Comparison of crystals of three elements by maximum atomic spin moments

We calculated the maximum atomic spin moments for 14 crystals of three elements using LAK in VASP, and the results are gathered in the table. The geometries used here come from an earlier relaxation with PBE+D3(BJ), not with the method that produced the tabulated values. The mean atomic mass is not a calculated result. It follows directly from the chemical formula.

```
crystal   structure  mean atomic mass (u)  max. spin moment of an atom (μB)
VPtTe4         P2/m                   126                             1.868
VPt3Se8       P-3m1                   106                             1.858
VBiSe4        P-6m2                    96                             1.284
VWSe4         P-6m2                    92                             1.105
TiReSe4       P-6m2                    92                             1.021
Fe4Te3Se       P4mm                    86                             2.801
Mn4Te3Se       P4mm                    85                             2.827
Cr4Te3Se       P4mm                    84                             0.442
MoSbF         P-6m2                    79                             1.851
MoAsF         P-6m2                    63                             0.366
TaFeS4        P-6m2                    61                             2.508
TaMnS4        P-6m2                    61                             3.123
VMoS4         P-3m1                    46                             0.979
TiVS4         P-3m1                    38                             1.145
```

At 3.123 μB, TaMnS4 tops the table in maximum atomic spin moment, while MoAsF sits at the bottom with 0.366 μB. Within this table, the maximum atomic spin moment and the mean atomic mass look unrelated. VPtTe4 and MoSbF are almost equal in maximum atomic spin moment, at 1.868 μB and 1.851 μB. In mean atomic mass they are clearly apart, at 126 u and 79 u.